# Computed maximum gap near the Fermi level, outward shift of the neighbours and defect formation energy for a set of cadmium vacancies in crystals that contain sulfur

Listed below are the maximum gap near the Fermi level, outward shift of the neighbours and defect formation energy of 10 cadmium vacancies in crystals that contain sulfur, as obtained from calculations at the r2SCAN level with VASP.

```
crystal      crystal structure                                               defect  max. gap near the Fermi level (eV)  mean outward shift of neighbours (Å)  defect formation energy (eV)
Cd4Se3S                   P3m1           Cd vacancy (site 3 of 4), cell of 31 atoms                                1.22                                 -0.16                           3.8
Cd2SeS                    P3m1  Cd vacancy (next to 3 S and 1 Se), cell of 35 atoms                                1.44                                 -0.09                           4.2
Cd3TeSeS                  P3m1  Cd vacancy (next to 3 S and 1 Se), cell of 23 atoms                                1.20                                 -0.03                           3.5
ZnCd2SeS2                I-4m2                         Cd vacancy, cell of 29 atoms                                1.25                                 -0.41                           3.5
MgCd3Se2S2                Cmm2           Cd vacancy (site 2 of 2), cell of 31 atoms                                1.61                                 -0.08                           4.3
MgCdS2                    P3m1                         Cd vacancy, cell of 35 atoms                                2.36                                 -0.05                           4.7
Cd4Hg2Se3S3                 Cm           Cd vacancy (site 4 of 4), cell of 23 atoms                                0.79                                 -0.16                           3.9
Cd5Te4S                    R3m           Cd vacancy (site 2 of 5), cell of 29 atoms                                1.34                                  0.11                           3.2
MgCd2S3                   P3m1           Cd vacancy (site 1 of 2), cell of 23 atoms                                1.81                                  0.07                           4.6
Cd4SeS3                   P3m1           Cd vacancy (site 2 of 4), cell of 31 atoms                                1.46                                 -0.17                           3.9
```

A positive relation between maximum gap near the Fermi level and defect formation energy is apparent. Crystals whose maximum gap near the Fermi level is larger generally have a higher defect formation energy, though not in every case. The Cd vacancy in Cd5Te4S and the Cd vacancy in Cd4Hg2Se3S3 go against this tendency. The Cd vacancy in Cd5Te4S has the larger maximum gap near the Fermi level of the two (1.34 eV against 0.79 eV). Yet its defect formation energy is lower: 3.2 eV against 3.9 eV.

With a defect formation energy of 4.7 eV, the Cd vacancy in MgCdS2 stands at the top of the set. The Cd vacancy in Cd5Te4S stands at the bottom, with 3.2 eV. The mean defect formation energy is 4.5 eV for the 3 entries that contain magnesium and 3.7 eV for all other entries. The defects considered carry no charge. Their energies are stated for atoms exchanged with the pure elements.